This table lists the maximum atomic spin moments of 15 crystals that contain titanium, calculated with revTPSS in VASP. All geometries were relaxed with PBEsol first, and the values here were calculated on those. The mean atomic mass column comes straight from the chemical formula, not from the calculations.

```
crystal     structure  max. spin moment of an atom (μB)  mean atomic mass (u)
BaEuTi2O6      P4/mmm                             6.314                    48
EuTi2PbO6      P4/mmm                             6.312                    55
TiFe2BiO6          R3                             3.607                    46
Ti2Cr2CN3        Cmm2                             2.256                    32
Ti3Fe3Sn2       P-6m2                             2.063                    69
Ti2Cr2CN3        Cmmm                             1.843                    32
TiV3O8           P2/m                             1.160                    27
TiCo3Pt3Mo      P-4m2                             0.931                   113
Ti2V3Ge3     P6_3/mcm                             0.853                    58
TiGaO3            R3c                             0.852                    33
SrYTiB2O7          R3                             0.837                    30
TiVMn2B2         Fmm2                             0.619                    38
TiCu        CsCl type                             0.611                    56
TiCoGe           P31m                             0.288                    60
TiNbCo6         P-6m2                             0.001                    62
```

Sorting by mean atomic mass doesn't bring the maximum atomic spin moment into any clear order here. The 6 crystals that contain oxygen have a mean maximum atomic spin moment of 3.180 μB, the others one of 1.052 μB. The largest maximum atomic spin moment in the table belongs to BaEuTi2O6, at 6.314 μB, and the smallest maximum atomic spin moment belongs to TiNbCo6, at 0.001 μB. The mean atomic mass hardly tells EuTi2PbO6 and TiCu apart (55 u against 56 u). The maximum atomic spin moment does, with 6.312 μB against 0.611 μB.